The table lists 14 films that contain zinc. For each one it gives the electron affinity and surface energy. All values were calculated with PBE in VASP 6.6.1.

| crystal | crystal structure | film | electron affinity (eV) | surface energy (J/m²) |
|---|---|---|---|---|
| ZnBi2O6(001) | P4_2/mnm | 19.9 Å | 6.72 | 1.41 |
| Mg4ZnS5(100) | C2/m | 10.6 Å | 3.68 | 1.06 |
| TiZnO3(11-20) | R3c | 5.1 Å | 3.93 | 0.90 |
| Zn3SO2(110) | Cmc2_1 | 10.4 Å | 4.68 | 0.52 |
| MgZn4S5(11-20) | R3m | 7.8 Å | 3.51 | 0.41 |
| ZnS(10-10) | wurtzite | 13.3 Å | 3.82 | 0.38 |
| K4ZnP2(11-20) | R-3m | 8.5 Å | 2.50 | 0.31 |
| Zn2CdSe3(010) | Imm2 | 18.7 Å | 4.50 | 0.30 |
| Zn4CdSe5(100) | I-4m2 | 8.2 Å | 4.05 | 0.29 |
| Zn3TeSeS(010) | Cm | 8.2 Å | 3.68 | 0.26 |
| Mg2ZnHgTe4(11-20) | R3m | 9.1 Å | 3.87 | 0.21 |
| HgZnTe2(11-20) | R3m | 6.8 Å | 4.10 | 0.16 |
| Zn2TeSe(11-20) | P3m1 | 4.2 Å | 3.14 | 0.16 |
| Zn2BeHg2Te5(11-20) | R3m | 8.8 Å | 4.03 | 0.11 |

The electron affinity spans from 2.50 eV for K4ZnP2(11-20) to 6.72 eV for ZnBi2O6(001). Plot surface energy against electron affinity for these crystals. The points show no clear pattern. Split the table into two groups. The 3 crystals that contain oxygen have a mean electron affinity of 5.11 eV. The rest have a mean of 3.72 eV.